For 13 crystals of space group P-6m2, we calculated the volumes per atom with PBE+D3(BJ), using VASP 6.6.1. The results are collected in the table below. The column for the mean atomic mass is derived from the formula rather than from the calculations.

```json
[
  {"crystal": "Nb2Se3S", "volume per atom (Å³)": 20.6, "mean atomic mass (u)": 75.80},
  {"crystal": "B7SbP8", "volume per atom (Å³)": 15.9, "mean atomic mass (u)": 27.83},
  {"crystal": "NbNiS4", "volume per atom (Å³)": 17.6, "mean atomic mass (u)": 46.64},
  {"crystal": "WAsBr", "volume per atom (Å³)": 19.2, "mean atomic mass (u)": 112.89},
  {"crystal": "CdPbS2", "volume per atom (Å³)": 31.3, "mean atomic mass (u)": 95.93},
  {"crystal": "InB5N6", "volume per atom (Å³)": 11.3, "mean atomic mass (u)": 21.08},
  {"crystal": "MoBiBr", "volume per atom (Å³)": 23.0, "mean atomic mass (u)": 128.28},
  {"crystal": "W2MoSnS8", "volume per atom (Å³)": 18.4, "mean atomic mass (u)": 69.90},
  {"crystal": "AlB2N3", "volume per atom (Å³)": 10.7, "mean atomic mass (u)": 15.10},
  {"crystal": "MgSnN2", "volume per atom (Å³)": 13.0, "mean atomic mass (u)": 42.76},
  {"crystal": "VAlTe4", "volume per atom (Å³)": 25.1, "mean atomic mass (u)": 98.05},
  {"crystal": "SnSbF", "volume per atom (Å³)": 20.4, "mean atomic mass (u)": 86.49},
  {"crystal": "VWP2Cl2", "volume per atom (Å³)": 16.1, "mean atomic mass (u)": 61.27}
]
```

- Crystals with a higher mean atomic mass tend to have a larger volume per atom as well, although the trend is not strict.
- WAsBr runs against this trend. Its mean atomic mass is higher than that of Nb2Se3S (112.89 u against 75.80 u), yet its volume per atom is smaller (19.2 Å³ against 20.6 Å³).
- A mean volume per atom of 11.7 Å³ is found for the 3 crystals that contain nitrogen, compared with 20.8 Å³ for the rest.
- The volume per atom ranges from 10.7 Å³ for AlB2N3 to 31.3 Å³ for CdPbS2.